# Mean nearest-neighbour distance and formation energy of crystals of space group Cm

This table holds mean nearest-neighbour distance and formation energy of 12 crystals of space group Cm. Each value is a PBEsol result from VASP.

```
crystal        mean nearest-neighbour distance (Å)  formation energy (eV/atom)
Si5Ge7                                       2.393                        0.02
Ga2InSb2As                                   2.564                       -0.12
TaWMo2As6                                    2.526                       -0.29
Al4Te2SeS                                    2.521                       -0.32
Sn2Pb3Te4Se                                  3.078                       -0.36
Al5InAs6                                     2.467                       -0.39
MgZnCd4Te6                                   2.727                       -0.45
AlGa5N6                                      1.927                       -0.77
ZrCrCN                                       2.136                       -0.79
Hf2Si3GeN8                                   1.865                       -0.96
MgZnCd3O5                                    2.037                       -1.43
Sc4HfSi2GeO14                                1.788                       -3.16
```

Mostly, the mean nearest-neighbour distance is larger in crystals whose formation energy is higher. Si5Ge7 and MgZnCd4Te6 go against this. Si5Ge7 has the higher formation energy (0.02 eV/atom against -0.45 eV/atom), yet its mean nearest-neighbour distance is smaller: 2.393 Å against 2.727 Å. Of all entries, Sn2Pb3Te4Se shows the largest mean nearest-neighbour distance (3.078 Å) and Sc4HfSi2GeO14 the smallest (1.788 Å).